**Table of maximum gap near the Fermi level and maximum atomic spin moment for point defects in crystals that contain bismuth**

Calculated maximum gap near the Fermi level and maximum atomic spin moment for 7 point defects in crystals that contain bismuth. Method: PBE+D3(BJ). Code: GPAW.

```
crystal      crystal structure                                     defect  max. gap near the Fermi level (eV)  max. spin moment of an atom (μB)
BiF5                      I4/m  F vacancy (1-fold site), cell of 23 atoms                                3.32                               0.2
BiSI                      Pnma                  P-doped, cell of 24 atoms                                1.19                               0.2
BiSBr                     Pnma                 Sn-doped, cell of 24 atoms                                1.16                               0.2
BiSCl                     Pnma               Bi vacancy, cell of 23 atoms                                0.81                               0.1
Bi2Se3                    Pnma                                   12.5% Cr                                0.54                               2.9
Bi3SbTe4Se2                R3m                 Mn-doped, cell of 30 atoms                                0.36                               3.7
MnBi2Te2Se2               R-3m        Mn-on-Te antisite, cell of 28 atoms                                0.25                               4.2
```

Maximum atomic spin moment and maximum gap near the Fermi level tend to move in opposite directions here. There are exceptions. Not all pairs follow. For the F vacancy in BiF5, maximum atomic spin moment is 0.2 μB and maximum gap near the Fermi level is 3.32 eV. For the Bi vacancy in BiSCl, maximum atomic spin moment is 0.1 μB and maximum gap near the Fermi level is 0.81 eV. So the larger maximum atomic spin moment comes with the larger maximum gap near the Fermi level here. Maximum gap near the Fermi level runs from 0.25 eV for the Mn-on-Te antisite in MnBi2Te2Se2 up to 3.32 eV for the F vacancy in BiF5. 3 crystals contain selenium. Their mean maximum gap near the Fermi level is 0.38 eV. The others average 1.62 eV.